### A table of density of states near the Fermi level and work function for films that contain strontium

The density of states near the Fermi level and work function of 9 films that contain strontium were calculated with PBEsol in VASP 6.6.1, and the results are collected in the following table.

```
crystal          crystal structure                     film  DOS within 0.2 eV of the Fermi level (states/eV per atom)  work function (eV)
Sr5Al12Sn8(100)                  –  11 Å, Sn at the surface                                                       0.46                 3.9
SrPbP(001)                       –   9 Å, Pb at the surface                                                       0.57                 4.2
SrCo2Ge2(101)               I4/mmm                    3.7 Å                                                       1.05                 4.6
SrBi3(111)              Cu3Au type                    8.6 Å                                                       0.62                 3.7
SrAu2As2(100)               P4/nmm                    6.8 Å                                                       0.36                 4.3
Ba4Sr(100)                       –  11 Å, Ba at the surface                                                       1.36                 2.4
SrYCoO4(100)                  I4mm                    5.5 Å                                                       0.55                 3.4
SrSnP(001)                       –   9 Å, Sn at the surface                                                       0.48                 4.6
SrRuO3(100)                   Pnma                    8.2 Å                                                       0.87                 4.5
```

Sorting the crystals by density of states near the Fermi level leaves the work function scattered, so within this table the two are not clearly related.